This table gives 9 crystals of space group Pmmn that contain bromine with their lattice parameter c and lattice parameter b, calculated in VASP with rev-vdW-DF2. Mean atomic mass is not a calculated result. It follows from the formula.

| crystal | mean atomic mass (u) | c (Å) | b (Å) |
|---|---|---|---|
| TiBrO | 47.9 | 7.96 | 4.02 |
| CrBrO | 49.3 | 8.24 | 3.85 |
| CrSBr | 54.7 | 7.98 | 4.71 |
| NiSBr | 56.9 | 7.49 | 4.73 |
| CoSBr | 57.0 | 7.84 | 4.39 |
| GaSBr | 60.6 | 7.66 | 5.09 |
| RhSBr | 71.6 | 7.95 | 4.63 |
| LuSBr | 95.6 | 8.00 | 5.26 |
| BiSBr | 107.0 | 7.93 | 5.59 |

The largest lattice parameter b belongs to BiSBr (5.59 Å), the smallest lattice parameter b to CrBrO (3.85 Å). A higher mean atomic mass generally goes with a larger lattice parameter b here, though not in every case. Compare CoSBr and CrSBr. CoSBr has a higher mean atomic mass (57.0 u vs 54.7 u), but its lattice parameter b is smaller: 4.39 Å vs 4.71 Å. Likewise, RhSBr has a higher mean atomic mass than NiSBr (71.6 u vs. 56.9 u) but a smaller lattice parameter b (4.63 Å vs. 4.73 Å).